Summary of computed effective hole mass, band gap and effective electron mass for crystals that contain gallium

For 6 crystals that contain gallium, the effective hole mass, band gap and effective electron mass were calculated with PBEsol+D3(BJ) using SIESTA 5.4.2. The results are given in the table below. The geometries used here were taken from earlier relaxations with r2SCAN+D3(BJ).

```
crystal,hole mass (mₑ),band gap (eV),electron mass (mₑ)
GaInSe2 (P-6m2),0.2,0.54,0.091
Ga4TeSe2S (P3m1),0.3,0.47,0.134
GaIn3Se2S2 (R3m),0.3,0.50,0.133
Ga7InSe7S (P3m1),0.3,0.87,0.124
Ga4SeS3 (Cm),0.4,1.37,0.171
GaInS3 (Cmc2_1),0.8,1.74,0.203
```

Among these crystals, the effective electron mass reached its maximum of 0.203 mₑ for GaInS3 and its minimum of 0.091 mₑ for GaInSe2. A tendency was seen for the effective electron mass to be larger in crystals with a larger effective hole mass.